Computed formation energy, effective electron mass and volume per atom of crystals of space group Immm

Here you will find calculated values of the formation energy, effective electron mass and volume per atom for 12 crystals of space group Immm. The calculations were done with PBEsol in Quantum ESPRESSO. The mean atomic mass in the table is not a result of the calculations. It follows directly from the chemical formula.

| crystal | formation energy (eV/atom) | electron mass (mₑ) | mean atomic mass (u) | volume per atom (Å³) |
|---|---|---|---|---|
| Rb6TeSe2 | -1.0286 | 0.3 | 89 | 44.4 |
| Cd2HgF6 | -1.9095 | 0.3 | 60 | 13.5 |
| ScIn2N3 | -0.5668 | 0.1 | 53 | 12.1 |
| KNa3Br2O | -1.4659 | 0.3 | 41 | 24.4 |
| SiGeSn2O8 | -1.8938 | 0.2 | 39 | 10.4 |
| Li2AgCl3 | -1.3812 | 0.4 | 38 | 18.0 |
| ZrHfSi2O8 | -2.9938 | 0.6 | 38 | 10.2 |
| Sr2CaF6 | -3.9560 | 0.5 | 37 | 15.0 |
| Ca2ZnF6 | -3.3464 | 0.6 | 29 | 12.3 |
| Li5BrCl4 | -1.8401 | 0.4 | 26 | 17.0 |
| Ca2BeF6 | -3.3881 | 0.6 | 23 | 11.9 |
| Na2LiF3 | -2.7434 | 0.6 | 18 | 11.1 |

Of all crystals in the table, ScIn2N3 has the highest formation energy (-0.5668 eV/atom) and Sr2CaF6 the lowest (-3.9560 eV/atom). There is a tendency, with some exceptions, for the formation energy to be lower in crystals where the effective electron mass is larger. Compare Li2AgCl3 with SiGeSn2O8. Although Li2AgCl3 has the larger effective electron mass (0.4 mₑ, against 0.2 mₑ for SiGeSn2O8), its formation energy of -1.3812 eV/atom is higher than the -1.8938 eV/atom of SiGeSn2O8. The same kind of exception appears for ZrHfSi2O8 and Sr2CaF6. Although ZrHfSi2O8 has the larger effective electron mass, with 0.6 mₑ against 0.5 mₑ, the formation energy of ZrHfSi2O8 is higher, at -2.9938 eV/atom compared with -3.9560 eV/atom for Sr2CaF6.

Calculations of this kind do not show whether all of these crystals can be made, and some of them exist only on paper.